### Minimum direct gap and lattice parameter a of crystals of space group Imma

Below are the minimum direct gap and lattice parameter a of 10 crystals of space group Imma, all calculated in the unnamed code at the r2SCAN+rVV10 level.

| crystal | minimum direct gap (eV) | a (Å) |
|---|---|---|
| PtSnSe4 | 0.586 | 7.4501 |
| LiMoBiO6 | 1.991 | 7.3297 |
| Ca3GeS | 0.904 | 7.2595 |
| PtSnS4 | 1.322 | 7.1043 |
| BaHfTi2O7 | 3.005 | 6.8781 |
| RbVCrO6 | 1.097 | 6.8455 |
| Ge2SnN4 | 1.228 | 5.9900 |
| PbZrO3 | 2.633 | 5.8366 |
| SrZrO3 | 4.270 | 5.8072 |
| MgZrO3 | 3.675 | 5.6920 |

Broadly, lattice parameter a and minimum direct gap run opposite, so a larger lattice parameter a usually means a smaller minimum direct gap. LiMoBiO6 goes against this: its lattice parameter a is larger than that of RbVCrO6 (7.3297 Å against 6.8455 Å), yet its minimum direct gap is larger (1.991 eV against 1.097 eV). Of all entries, PtSnSe4 has the largest lattice parameter a, at 7.4501 Å, while MgZrO3 has the smallest, at 5.6920 Å. With lattice parameter a 5.8366 Å for PbZrO3 and 5.8072 Å for SrZrO3, the two are close, yet their minimum direct gaps differ clearly: 2.633 eV against 4.270 eV. For the 3 crystals that contain zirconium, the lattice parameter a averages 5.7786 Å. For the others it averages 6.9796 Å.